We ran rev-vdW-DF2 calculations in Quantum ESPRESSO on 13 crystals of space group P3m1 and collected their density and density of states near the Fermi level in the table below. Keep in mind that the mean atomic mass is fixed by the formula and is not an output of the calculations.

| crystal | density (g/cm³) | mean atomic mass (u) | DOS within 0.2 eV of the Fermi level (states/eV per atom) |
|---|---|---|---|
| SnTeSe | 6.450 | 108.43 | 0.6 |
| TiWTe2Se2 | 7.490 | 107.47 | 0.4 |
| Ti2PtTe4Se2 | 6.997 | 106.57 | 0.5 |
| GeTe | 5.461 | 100.11 | 0.1 |
| CdPbPCl | 6.325 | 96.51 | 0.3 |
| Y2AlAuSe5 | 5.961 | 88.51 | 0.1 |
| Ge2Sn3C | 6.069 | 85.57 | 0.3 |
| SiSnSbN | 4.632 | 70.64 | 0.1 |
| InBSbN | 6.412 | 65.35 | 0.3 |
| GaBSbN | 5.443 | 54.08 | 0.3 |
| Al2In2AsN3 | 5.202 | 50.07 | 0.1 |
| CuGe2SnO5 | 5.106 | 45.28 | 0.2 |
| Al2B2AsN3 | 3.804 | 24.07 | 0.1 |

Crystals with a higher density of states near the Fermi level tend to have a higher density as well, though this is a tendency and not a strict rule. For CuGe2SnO5 and GeTe the rule breaks down. The density of states near the Fermi level is 0.2 states/eV per atom for CuGe2SnO5 and 0.1 states/eV per atom for GeTe, while the density is 5.106 g/cm³ for CuGe2SnO5 and 5.461 g/cm³ for GeTe, so the density of CuGe2SnO5 is lower. We see the same kind of break with SnTeSe and TiWTe2Se2 too. For density of states near the Fermi level, SnTeSe has 0.6 states/eV per atom and TiWTe2Se2 has 0.4 states/eV per atom, so the density of states near the Fermi level of SnTeSe is higher. For density, however, SnTeSe has 6.450 g/cm³ and TiWTe2Se2 has 7.490 g/cm³, which means the density of SnTeSe is lower. The highest density belongs to TiWTe2Se2, with 7.490 g/cm³, and the lowest density to Al2B2AsN3, with 3.804 g/cm³.